This table gives calculated values of the density of states near the Fermi level, volume per atom and density for 8 crystals of three elements, obtained with r2SCAN in VASP. Unlike the calculated properties, the mean atomic mass requires nothing beyond the formula.

| crystal | structure | mean atomic mass (u) | DOS within 0.2 eV of the Fermi level (states/eV per atom) | volume per atom (Å³) | density (g/cm³) |
|---|---|---|---|---|---|
| MnCo2Pb | Heusler | 95 | 0.7 | 14.1 | 11.2 |
| Ti3Ir2W3 | Pmm2 | 135 | 0.6 | 15.5 | 14.5 |
| Ta6CN2 | C2/m | 125 | 0.4 | 13.5 | 15.3 |
| LaAsP2 | C2/m | 69 | 0.4 | 21.5 | 5.3 |
| GaAuRe2 | P4/mmm | 160 | 0.7 | 14.9 | 17.8 |
| Ta2AsP | Imm2 | 117 | 0.1 | 16.6 | 11.7 |
| Cu3BiTe4 | I-42m | 114 | 0.6 | 28.6 | 6.6 |
| InCuGe | half-Heusler | 84 | 0.2 | 19.9 | 7.0 |

- The density ranges from 5.3 g/cm³ for LaAsP2 to 17.8 g/cm³ for GaAuRe2.
- As a rule, a higher mean atomic mass goes with a higher density, though not in every case.
- Ti3Ir2W3 and Ta6CN2 run against this tendency. Although the mean atomic mass of Ti3Ir2W3 is higher, 135 u as against 125 u, its density (14.5 g/cm³) is lower than that of Ta6CN2 (15.3 g/cm³).
- The atoms of Ti3Ir2W3 are heavier, yet Ti3Ir2W3 is less dense than Ta6CN2. The reason is the volume per atom: 15.5 Å³ for Ti3Ir2W3 against 13.5 Å³ for Ta6CN2. Density is mean atomic mass divided by volume per atom, so the extra volume more than offsets the extra mass.